**The volume per atom and lattice parameter c of crystals with the wurtzite structure from calculations**

We use Quantum ESPRESSO 7.5 with PBE to calculate the volume per atom and lattice parameter c of 10 crystals with the wurtzite structure. The table shows the results.

```
crystal	volume per atom (Å³)	c (Å)
InBi	40.1	7.9259
BP	11.8	5.3041
GeSn	30.0	7.1919
CuCl	19.9	6.3166
AuI	34.7	7.4901
GaP	20.8	6.3927
AlP	20.9	6.3803
SiGe	21.9	6.5120
CrSe	24.5	6.8404
InP	26.4	6.8959
```

The volume per atom and the lattice parameter c mostly rise together: a larger volume per atom usually comes with a larger lattice parameter c. Compared with GaP, AlP goes against the trend. It has a larger volume per atom, 20.9 Å³ instead of 20.8 Å³, and still its lattice parameter c of 6.3803 Å is smaller than the 6.3927 Å of GaP.

The volume per atom ranges from 11.8 Å³ for BP up to 40.1 Å³ for InBi. Here only one element changes, each time to the one below it in the same group, and the volume per atom goes up at some steps and down at others (BP 11.8 Å³, AlP 20.9 Å³, GaP 20.8 Å³, InP 26.4 Å³).